# Calculated density of states near the Fermi level and Fermi velocity of crystals of space group P4/mmm

Calculations were carried out with VASP at the r2SCAN level for 15 crystals of space group P4/mmm. The density of states near the Fermi level and Fermi velocity obtained are listed below. All structures had been relaxed previously, using PBEsol. Unlike the other quantities, the mean atomic mass follows from the composition alone and was not obtained from the calculations.

| crystal | DOS within 0.2 eV of the Fermi level (states/eV per atom) | mean atomic mass (u) | mean Fermi velocity (×10⁵ m/s) |
|---|---|---|---|
| CaCoO2 | 0.66 | 33 | 2.996 |
| NiPt | 1.00 | 127 | 4.247 |
| LuGaIn2 | 0.38 | 119 | 7.666 |
| BeNiPt2 | 0.84 | 114 | 3.688 |
| Mn2CoPd | 0.34 | 69 | 5.108 |
| CdFeO2 | 0.35 | 50 | 3.835 |
| AlSb | 0.51 | 74 | 13.694 |
| HgSnS2 | 0.22 | 96 | 8.649 |
| NbCo2Pt | 0.31 | 101 | 3.841 |
| NiMoSi2 | 0.34 | 53 | 5.482 |
| TiCdPd2 | 0.70 | 93 | 3.742 |
| Al2NiRu | 0.33 | 53 | 5.574 |
| NbCo2Ir | 0.65 | 101 | 3.587 |
| Ti2CuRh | 1.04 | 66 | 2.206 |
| GaBiN2 | 0.23 | 77 | 8.435 |

The Fermi velocity ranges from 2.206 ×10⁵ m/s for Ti2CuRh to 13.694 ×10⁵ m/s for AlSb. Where the Fermi velocity is higher, the density of states near the Fermi level is mostly lower. A departure from this tendency is seen for AlSb and NbCo2Pt. Although the Fermi velocity of AlSb (13.694 ×10⁵ m/s) is higher than that of NbCo2Pt (3.841 ×10⁵ m/s), its density of states near the Fermi level is higher, at 0.51 states/eV per atom against 0.31 states/eV per atom.